**Table of minimum direct gaps for crystals of space group P3m1**

The table holds calculated minimum direct gaps for 11 crystals of space group P3m1. The method was PBE, and the program was CP2K 2026.2. The atomic positions and cells had already been relaxed with rVV10. The mean atomic mass was worked out from the formula. It is not a result of the calculations.

```
crystal	minimum direct gap (eV)	mean atomic mass (u)
Mo2TeS3	0.8	69.3
WMoTe3S	0.4	115.8
WMoSe3S	0.8	91.5
HfZnGe2O5	0.4	52.1
WMoTe2Se2	1.0	115.5
Pt4SeS3O4	0.7	85.0
MgHfGe2O5	0.9	47.6
HfCdGe2O5	0.3	57.4
Ga2BrN	0.4	58.3
WMo3Te3Se5	0.2	104.1
W2TeS3	0.9	98.6
```

Sort the crystals by minimum direct gap. The mean atomic mass then rises and falls without a clear trend. The minimum direct gap ranges from 0.2 eV for WMo3Te3Se5 to 1.0 eV for WMoTe2Se2.